### Crystals of two elements compared by volume per atom, maximum zone-centre phonon frequency without LO shift and Fermi velocity

Values for volume per atom, maximum zone-centre phonon frequency without LO shift and Fermi velocity of 16 crystals of two elements come from WC calculations run in GPAW 26.7.0. The mean atomic mass column is taken from the formula, not calculated.

```
crystal               volume per atom (Å³)  max. phonon at Γ, no LO shift (cm⁻¹)  mean atomic mass (u)  mean Fermi velocity (×10⁵ m/s)
VB2 (P6/mmm)                         7.733                                 931.7                    24                            4.95
TiGa (P4/mmm)                       15.231                                 269.0                    59                            4.15
ZrZn3 (Cu3Au type)                  16.087                                 222.4                    72                            4.21
MgAg (CsCl type)                    17.752                                 207.3                    66                           12.67
TiIn (P4/mmm)                       18.383                                 242.0                    81                            3.60
In2Si (antifluorite)                24.478                                 178.7                    86                            9.15
LaO (rock salt)                     16.607                                 346.6                    77                            7.10
VH (rock salt)                       7.496                                1029.2                    26                            3.03
TaPt (CsCl type)                    16.679                                  34.2                   188                            4.48
CoH (rock salt)                      6.157                                 731.6                    30                            3.54
SiSn (rock salt)                    21.771                                 197.1                    73                           12.89
CeO (rock salt)                     14.961                                 375.7                    78                            1.76
HfPd2 (I4/mmm)                      16.614                                 190.6                   130                            4.14
GaAg (CsCl type)                    16.985                                 120.1                    89                           11.59
NbPt (CsCl type)                    16.645                                  28.7                   144                            4.49
NbC (rock salt)                     11.014                                 535.5                    52                            8.15
```

The maximum zone-centre phonon frequency without LO shift ranges from 28.7 cm⁻¹ for NbPt to 1029.2 cm⁻¹ for VH. Crystals with a higher mean atomic mass mostly have a lower maximum zone-centre phonon frequency without LO shift. An exception: CeO has a higher mean atomic mass than MgAg (78 u, 66 u), and still its maximum zone-centre phonon frequency without LO shift is higher (375.7 cm⁻¹, 207.3 cm⁻¹). A further case is TiIn, whose mean atomic mass of 81 u is higher than the 73 u of SiSn, even though its maximum zone-centre phonon frequency without LO shift of 242.0 cm⁻¹ is higher than the 197.1 cm⁻¹ of SiSn.